## Calculated mean nearest-neighbour distance and density of states near the Fermi level for crystals of the CsCl type

Here we report the mean nearest-neighbour distance and density of states near the Fermi level for 11 crystals of the CsCl type, all calculated with optB88-vdW using VASP.

```json
[
  {"crystal": "AlCu", "mean nearest-neighbour distance (Å)": 2.59, "DOS within 0.2 eV of the Fermi level (states/eV per atom)": 0.3},
  {"crystal": "ZnRh", "mean nearest-neighbour distance (Å)": 2.62, "DOS within 0.2 eV of the Fermi level (states/eV per atom)": 0.7},
  {"crystal": "MgPd", "mean nearest-neighbour distance (Å)": 2.74, "DOS within 0.2 eV of the Fermi level (states/eV per atom)": 0.4},
  {"crystal": "VFe", "mean nearest-neighbour distance (Å)": 2.48, "DOS within 0.2 eV of the Fermi level (states/eV per atom)": 1.4},
  {"crystal": "AlAg", "mean nearest-neighbour distance (Å)": 2.80, "DOS within 0.2 eV of the Fermi level (states/eV per atom)": 0.4},
  {"crystal": "YMg", "mean nearest-neighbour distance (Å)": 3.27, "DOS within 0.2 eV of the Fermi level (states/eV per atom)": 1.3},
  {"crystal": "ZrMo", "mean nearest-neighbour distance (Å)": 2.89, "DOS within 0.2 eV of the Fermi level (states/eV per atom)": 1.7},
  {"crystal": "YAu", "mean nearest-neighbour distance (Å)": 3.11, "DOS within 0.2 eV of the Fermi level (states/eV per atom)": 0.6},
  {"crystal": "CdCu", "mean nearest-neighbour distance (Å)": 2.77, "DOS within 0.2 eV of the Fermi level (states/eV per atom)": 0.3},
  {"crystal": "AlRu", "mean nearest-neighbour distance (Å)": 2.60, "DOS within 0.2 eV of the Fermi level (states/eV per atom)": 0.8},
  {"crystal": "YZn", "mean nearest-neighbour distance (Å)": 3.08, "DOS within 0.2 eV of the Fermi level (states/eV per atom)": 1.2}
]
```

The mean nearest-neighbour distance and the density of states near the Fermi level show no clear relation in this table. The mean nearest-neighbour distance hardly separates YAu (3.11 Å) from YZn (3.08 Å), yet their densities of states near the Fermi level differ clearly, at 0.6 states/eV per atom and 1.2 states/eV per atom.